### Calculated formation energy and band gap of crystals of space group Pmm2 that contain oxygen

Table contents: formation energy and band gap of 9 crystals of space group Pmm2 that contain oxygen, from r2SCAN calculations performed with GPAW. The mean atomic masses listed are formula-based values, not calculation results.

| crystal | formation energy (eV/atom) | mean atomic mass (u) | band gap (eV) |
|---|---|---|---|
| Sr2TiSnO6 | −2.941 | 43.78 | 2.6 |
| ZrHfSiSnO8 | −2.950 | 45.38 | 4.2 |
| WSiO4 | −2.265 | 45.99 | 0.0 |
| K2NbBiO6 | −2.009 | 47.61 | 0.0 |
| BaSrHfTiO6 | −3.505 | 54.73 | 3.0 |
| NbAlPb2O6 | −2.345 | 63.03 | 1.9 |
| BaCaHf2O6 | −3.570 | 63.04 | 4.1 |
| HfTi2Pb3O9 | −2.593 | 69.32 | 2.4 |
| HfSnPb2O6 | −2.172 | 80.76 | 3.2 |

In most cases the band gap is smaller where the formation energy is higher. HfSnPb2O6 deviates from this trend: its formation energy (−2.172 eV/atom) exceeds that of HfTi2Pb3O9 (−2.593 eV/atom), yet its band gap (3.2 eV) is larger than that of HfTi2Pb3O9 (2.4 eV). Mean band gap: 3.4 eV for the 5 crystals that contain hafnium, 1.1 eV for the rest.